Point defects in crystals that contain selenium and their change in volume per atom and distance to the site's neighbours

The following table gives the change in volume per atom and distance to the site's neighbours for 15 point defects in crystals that contain selenium. Every entry is the result of a PET-OMat-S calculation performed with UPET 0.3.1.

| crystal | crystal structure | defect | change in volume (%) | mean distance to neighbours (Å) |
|---|---|---|---|---|
| SnPb5Se6 | P2/m | Al-doped, cell of 24 atoms | -2.534 | 2.687 |
| CuSe2 | Pa-3 | Fe-doped, cell of 24 atoms | -1.963 | 2.406 |
| Pb3Se2S | Immm | Ga-doped, cell of 30 atoms | -0.924 | 3.066 |
| K2CdSiSe4 | I-4 | Li-doped, cell of 32 atoms | -0.469 | 2.555 |
| LaSe | rock salt | P-doped, cell of 32 atoms | -0.164 | 2.951 |
| Mg2Cd3Te3Se2 | Cm | Sb-doped, cell of 30 atoms | 0.220 | 2.764 |
| Mg2Cd2SeS3 | Cmmm | Br-doped, −1% biaxial strain in the (010) plane, cell of 32 atoms | 0.710 | 2.874 |
| Zn3Cd2Se2S3 | R3m | P-doped, cell of 30 atoms | 0.738 | 2.343 |
| GaInCu2Se4 | I-4 | Ge-doped, cell of 32 atoms | 0.894 | 2.574 |
| MgHgTeSe | R3m | 14.3% Tl | 1.059 | 2.878 |
| ZnCd2SeS2 | Imm2 | Au-doped, cell of 30 atoms | 1.114 | 2.645 |
| Zn4CdSe4S | R3m | Ga-doped, cell of 30 atoms | 1.150 | 2.501 |
| Zn3Al2Se6 | R3 | Bi-doped, cell of 44 atoms | 2.416 | 2.638 |
| Cd3Se2S | P3m1 | 25% Sb | 2.652 | 2.858 |
| Cd2HgSeS2 | P3m1 | Bi-doped, cell of 24 atoms | 2.677 | 2.775 |

The distance to the site's neighbours gives little indication of the change in volume per atom here. The two do not appear to be related in any clear way. The largest change in volume per atom in the table belongs to Bi-doped Cd2HgSeS2 and the smallest to Al-doped SnPb5Se6. The distance to the site's neighbours hardly distinguishes Sb-doped Mg2Cd3Te3Se2 from Bi-doped Cd2HgSeS2, being 2.764 Å and 2.775 Å respectively. Their change in volume per atom does: 0.220 % for Sb-doped Mg2Cd3Te3Se2, 2.677 % for Bi-doped Cd2HgSeS2.